The table covers 12 films that contain aluminium. Their surface energy, electron affinity and band gap were not measured but calculated, using PBE as implemented in Quantum ESPRESSO.

\begin{tabular}{lrrrrr}
\hline
crystal & crystal structure & film & surface energy (J/m²) & electron affinity (eV) & band gap (eV) \\
\hline
Al2InSb3(11-20) & P3m1 & 6.7 Å & 0.477 & 4.64 & 0.18 \\
Al2GaAsP2(11-20) & P3m1 & 5.9 Å & 0.816 & 4.99 & 0.46 \\
Al2Ga2PN3(110) & Fmm2 & 7.2 Å & 1.814 & 3.82 & 0.51 \\
Al2PN(11-20) & R3m & 8.7 Å & 0.422 & 4.24 & 0.78 \\
AlN(110) & rock salt & 12.9 Å & 3.143 & 3.42 & 1.15 \\
Al2GaIn2Sb5(100) & Imm2 & 4.5 Å & 0.358 & 3.77 & 1.18 \\
Al2In3P5(11-20) & R3m & 4.1 Å & 0.522 & 3.65 & 2.04 \\
AlGaB2N4(11-20) & P3m1 & 7.2 Å & 0.697 & 2.95 & 2.13 \\
Al2O3(100) & Pbcn & 3.5 Å & 1.429 & 3.11 & 2.99 \\
ScAl3O6(10-10) & P-3m1 & 10.9 Å & 1.079 & 3.06 & 3.14 \\
NbAlO4(001) & C2/m & 6.2 Å & 0.667 & 3.15 & 3.66 \\
TaAlO4(110) & C2/m & 3.6 Å & 0.730 & 3.10 & 4.21 \\
\hline
\end{tabular}

The electron affinity ranged from 2.95 eV for AlGaB2N4(11-20) to 4.99 eV for Al2GaAsP2(11-20). A larger electron affinity tended to go with a smaller band gap in this table.

Not every pair followed it. NbAlO4(001) had a larger electron affinity than AlGaB2N4(11-20) (3.15 eV against 2.95 eV), but a band gap of 3.66 eV, which was larger than the 2.13 eV of AlGaB2N4(11-20). Averaged over the 4 crystals that contain oxygen, the electron affinity was 3.10 eV. For the remaining crystals the mean was 3.94 eV.